Using VASP at the PBE level, we computed the densities of 9 crystals of two elements. The table collects these results. Mind that the mean atomic mass was not calculated in the same sense as the other columns: it is fixed by the chemical formula. Volumes from PBE tend to come out slightly larger than measured, which makes the densities slightly too low.

| crystal | structure | density (g/cm³) | mean atomic mass (u) |
|---|---|---|---|
| MgH2 | Pnnm | 1.4 | 8.77 |
| Ca3Cl2 | P4/mmm | 1.8 | 38.23 |
| SiP2 | I4/mcm | 3.3 | 30.01 |
| Ga2B | I4_1/amd | 5.6 | 50.09 |
| CsSm3 | P6_3/mmc | 6.2 | 146.00 |
| WC3 | Pmm2 | 9.0 | 54.97 |
| YbNi2 | cubic Laves | 11.0 | 96.81 |
| WGe | P4/mmm | 13.8 | 128.24 |
| Ir2Ru | CdI2 type | 18.8 | 161.84 |

Crystals with a higher density mostly have a higher mean atomic mass as well, although this is a tendency rather than a strict rule. The tendency does not hold for YbNi2 and CsSm3. The density of YbNi2 is higher, 11.0 g/cm³ against 6.2 g/cm³, but its mean atomic mass, 96.81 u, is lower than that of CsSm3, 146.00 u. Compared with YbNi2, the crystal CsSm3 has heavier atoms but is still less dense. Its atoms take up more room, 38.95 Å³ against 14.58 Å³ per atom. With density equal to mean atomic mass divided by volume per atom, the larger volume explains the difference completely.